The table gives calculated lattice parameter a and maximum atomic spin moment for 11 crystals of space group P6_3/mmc that contain lead. The calculations were done in VASP 6.6.1 at the PBE level. The mean atomic mass in the table is not a calculated result, since it follows directly from the formula.

```
crystal    a (Å)  max. spin moment of an atom (μB)  mean atomic mass (u)
GdHgPb      5.21                              6.81                   188
GdInPb      5.32                              6.78                   160
GdAgPb      4.93                              6.85                   157
GdZnPb      4.88                              6.82                   143
GdCuPb      4.64                              6.80                   143
GdMnPb      4.89                              6.69                   140
LaCrPb      4.95                              3.72                   133
Nb2Co3Pb    5.11                              0.00                    95
Fe6Sn3PbC   5.42                              1.94                    83
Mn6Sn3PbC   5.42                              2.14                    82
MnPbO3      5.55                              2.73                    62
```

When we compare the mean atomic mass with the maximum atomic spin moment, we see that a higher mean atomic mass usually comes with a larger maximum atomic spin moment. This does not hold for Nb2Co3Pb and MnPbO3, though: the mean atomic mass of Nb2Co3Pb is higher (95 u compared with 62 u), yet its maximum atomic spin moment is smaller than that of MnPbO3 (0.00 μB compared with 2.73 μB). Looking at the maximum atomic spin moment, the two ends are GdAgPb (6.85 μB) and Nb2Co3Pb (0.00 μB).